I ran SevenNet-0 calculations in SevenNet 0.13.0 on 18 crystals that contain oxygen, and the table below collects their longitudinal speed of sound, elastic constant C33 and density.

| crystal | structure | longitudinal speed of sound (km/s) | C33 (GPa) | density (g/cm³) |
|---|---|---|---|---|
| Li4TaNb2BiO12 | R3 | 5.4 | 185.7 | 5.9 |
| ScAl3O6 | R3 | 9.4 | 335.6 | 3.9 |
| Mg6CdO7 | I4/mmm | 7.7 | 234.3 | 4.2 |
| LaSc2TiO6 | P-3m1 | 6.4 | 149.1 | 4.6 |
| ZrO2 | P4_2/nmc | 5.9 | 209.4 | 5.8 |
| ZrHfC2O8 | I-4m2 | 6.9 | 530.5 | 6.0 |
| La3Si2N3O4 | I-4m2 | 6.7 | 205.1 | 6.7 |
| CdSnO3 | R-3 | 5.2 | 161.5 | 6.8 |
| AlAuO2 | R-3m | 5.2 | 475.3 | 9.2 |
| Sr2ZrSnO6 | P4mm | 6.2 | 240.3 | 5.5 |
| BaSr2Ti3O9 | P-3m1 | 7.5 | 296.5 | 5.3 |
| Sr3ZrOsO7 | I4mm | 5.7 | 240.3 | 6.2 |
| ScFeO3 | R3c | 7.6 | 217.8 | 4.4 |
| AlInO3 | R-3 | 6.9 | 277.6 | 5.8 |
| Mg6ZnO7 | I4/mmm | 8.0 | 235.5 | 3.9 |
| Ba2Hf2SO5 | I4/mmm | 5.8 | 251.6 | 7.5 |
| BaSr2Nb3O9 | P4/mmm | 6.7 | 307.4 | 5.9 |
| NaLaTi2O6 | P4/mmm | 7.6 | 295.1 | 4.9 |

Crystals with a higher density mostly have a lower longitudinal speed of sound, though not in every case. Compare ZrHfC2O8 with Sr2ZrSnO6: ZrHfC2O8 has the higher density (6.0 g/cm³ versus 5.5 g/cm³), but a longitudinal speed of sound (6.9 km/s) that is higher than that of Sr2ZrSnO6 (6.2 km/s). Mean longitudinal speed of sound: 7.8 km/s for the 3 crystals that contain scandium, 6.5 km/s for all others.